Films with (11-20) faces: electron affinity, ionisation energy and band gap

This page collects calculated electron affinity, ionisation energy and band gap for 12 films with (11-20) faces. The calculations used PBE+D3 as implemented in GPAW. The geometries used here were relaxed with PBEsol in a separate step.

| crystal | crystal structure | film | electron affinity (eV) | ionisation energy (eV) | band gap (eV) |
|---|---|---|---|---|---|
| AlGa2SbP2(11-20) | P3m1 | 6.0 Å | 4.760 | 4.97 | 0.212 |
| ZnGeAsP(11-20) | R3m | 7.8 Å | 4.584 | 5.01 | 0.421 |
| GaInSbAs(11-20) | P3m1 | 6.4 Å | 4.503 | 4.89 | 0.385 |
| GaInP2(11-20) | P3m1 | 6.0 Å | 4.423 | 5.52 | 1.102 |
| Mg2AsCl(11-20) | R3m | 8.7 Å | 4.377 | 5.29 | 0.913 |
| AlGa2SbAs2(11-20) | P3m1 | 8.3 Å | 4.043 | 4.90 | 0.854 |
| GaBSb2(11-20) | P3m1 | 7.9 Å | 3.972 | 4.42 | 0.444 |
| Mg2ZnCdO4(11-20) | P3m1 | 5.0 Å | 3.824 | 5.64 | 1.819 |
| HgZnTe2(11-20) | P3m1 | 6.7 Å | 3.682 | 5.29 | 1.613 |
| ZnS(11-20) | wurtzite | 7.6 Å | 3.420 | 6.24 | 2.822 |
| Hg2AsI(11-20) | R3m | 4.5 Å | 3.358 | 5.47 | 2.115 |
| SiC(11-20) | wurtzite | 6.2 Å, H-capped | 1.904 | 5.30 | 3.397 |

The electron affinity and the band gap tend to move in opposite directions: where the electron affinity is larger, the band gap is usually smaller. An exception appears with GaInP2(11-20), whose electron affinity of 4.423 eV exceeds that of GaBSb2(11-20) (3.972 eV). Its band gap, 1.102 eV, is nevertheless larger than that of GaBSb2(11-20), 0.444 eV. Averaged over the 4 crystals that contain antimony, the band gap is 0.474 eV. For the rest it is 1.775 eV. Across the table the band gap ranges from 0.212 eV for AlGa2SbP2(11-20) to 3.397 eV for SiC(11-20).